Each row gives the change in volume per atom and distance to the site's neighbours of one of 12 gallium-doped crystals, as calculated with GFN1-xTB in tblite 0.8.0.

| crystal | crystal structure | defect | change in volume (%) | mean distance to neighbours (Å) |
|---|---|---|---|---|
| GeSn | wurtzite | Ga-doped, cell of 36 atoms | -0.77 | 2.4910 |
| LiPd7 | Fm-3m | Ga-doped, cell of 32 atoms | 0.07 | 2.8184 |
| Si3Ge4Sn | I2_12_12_1 | Ga-doped, cell of 32 atoms | 0.88 | 2.5117 |
| B2PN | R3m | Ga-doped, cell of 52 atoms | 3.83 | 1.8559 |
| SiGeSn2 | R3m | Ga-doped, cell of 28 atoms | -0.75 | 2.4724 |
| Al4SbP3 | Cm | Ga-doped, cell of 32 atoms | 0.39 | 2.4996 |
| Si3Ge3C2 | R3m | Ga-doped, cell of 32 atoms | 1.05 | 2.4290 |
| Si3Ge3Sn2 | P3m1 | Ga-doped, cell of 32 atoms | -0.94 | 2.4543 |
| Pd | fcc | Ga-doped, cell of 27 atoms | -0.75 | 2.8058 |
| Al3BAs4 | R3m | Ga-doped, cell of 32 atoms | 0.66 | 2.4273 |
| Si3Ge2Sn | P3m1 | Ga-doped, cell of 24 atoms | 1.17 | 2.5337 |
| Ge3Sn | Fmm2 | Ga-doped, cell of 32 atoms | -0.44 | 2.5566 |

The largest distance to the site's neighbours in the table belongs to Ga-doped LiPd7 (2.8184 Å), the smallest to Ga-doped B2PN (1.8559 Å). In this table, change in volume per atom and distance to the site's neighbours show no clear relation.